Calculated density and volume per atom of crystals that contain molybdenum

The table lists the density and volume per atom of 9 crystals that contain molybdenum, calculated with PBE in the unnamed code. The mean atomic mass is derived from the composition and does not depend on the calculations.

| crystal | structure | density (g/cm³) | volume per atom (Å³) | mean atomic mass (u) |
|---|---|---|---|---|
| BeMo | CsCl type | 7.26 | 12.0 | 52.5 |
| MoH6 | P-6m2 | 2.10 | 11.5 | 14.6 |
| W2Mo | I4/mmm | 16.02 | 16.0 | 154.5 |
| Ti4Mo | R-3m | 5.67 | 16.8 | 57.5 |
| Mo2Ge | antifluorite | 8.34 | 17.6 | 88.2 |
| Mo3H | P-3m1 | 9.59 | 12.5 | 72.2 |
| MoH6 | F222 | 2.99 | 8.1 | 14.6 |
| TiMoSi4 | Cmmm | 5.10 | 13.9 | 42.7 |
| Cu4Mo | P6/mmm | 8.07 | 14.4 | 70.0 |

In this set, MoH6 (F222) has the smallest volume per atom, 8.1 Å³, and Mo2Ge the largest, 17.6 Å³. As a tendency, the mean atomic mass is higher for the crystals with a larger volume per atom. Ti4Mo and Mo3H run against this tendency. The volume per atom is 16.8 Å³ for Ti4Mo and 12.5 Å³ for Mo3H, but the mean atomic mass of Ti4Mo, 57.5 u, is lower than that of Mo3H, 72.2 u. Crystals that contain hydrogen, 3 in this table, reach a mean volume per atom of 10.7 Å³. The remaining crystals have a mean of 15.1 Å³.